Here you will find 16 crystals of space group R-3m, each with its Fermi velocity and density of states near the Fermi level. None of these values are measured. They come from LDA calculations run in SIESTA. The crystal structures were relaxed beforehand with a different method, PBE.

| crystal | mean Fermi velocity (×10⁵ m/s) | DOS within 0.2 eV of the Fermi level (states/eV per atom) |
|---|---|---|
| Ni3Ru | 2.30 | 1.76 |
| AlCo | 2.56 | 0.92 |
| TiNb | 3.94 | 1.65 |
| ScNb | 3.96 | 1.35 |
| TiVC2 | 4.11 | 0.41 |
| ZrNb | 4.70 | 1.54 |
| TaNb | 4.77 | 1.38 |
| AlAgTe2 | 5.16 | 0.36 |
| AlCuTe2 | 5.62 | 0.46 |
| IrRu3 | 6.03 | 1.03 |
| TiNbC2 | 6.07 | 0.32 |
| HfNbC2 | 6.29 | 0.32 |
| AlInTe2 | 6.96 | 0.18 |
| WMo3 | 7.45 | 0.59 |
| TaNbC2 | 7.45 | 0.34 |
| AlCu | 9.76 | 0.33 |

Across the table, a higher Fermi velocity tends to go with a lower density of states near the Fermi level. ZrNb and AlCo go against this tendency. ZrNb has the higher Fermi velocity of the two (4.70 ×10⁵ m/s against 2.56 ×10⁵ m/s), yet its density of states near the Fermi level (1.54 states/eV per atom) is higher than that of AlCo (0.92 states/eV per atom). The highest density of states near the Fermi level here is that of Ni3Ru, 1.76 states/eV per atom, and the lowest is that of AlInTe2, 0.18 states/eV per atom.